The values of density and lattice parameter a in this table are calculated, not measured. They come from revPBE runs in GPAW 26.7.0 for 7 crystals with the hcp structure.

<table>
<tr><th>crystal</th><th>density (g/cm³)</th><th>a (Å)</th></tr>
<tr><td>Sc</td><td>2.953</td><td>3.3418</td></tr>
<tr><td>Zr</td><td>6.386</td><td>3.2497</td></tr>
<tr><td>Nb</td><td>8.200</td><td>2.8775</td></tr>
<tr><td>Re</td><td>20.565</td><td>2.7804</td></tr>
<tr><td>Pt</td><td>20.334</td><td>2.7763</td></tr>
<tr><td>Ru</td><td>12.111</td><td>2.7282</td></tr>
<tr><td>Be</td><td>1.829</td><td>2.2892</td></tr>
</table>

In this set, the density does not follow the lattice parameter a in any clear way. The density is highest for Re, with 20.565 g/cm³. It is lowest for Be, with 1.829 g/cm³.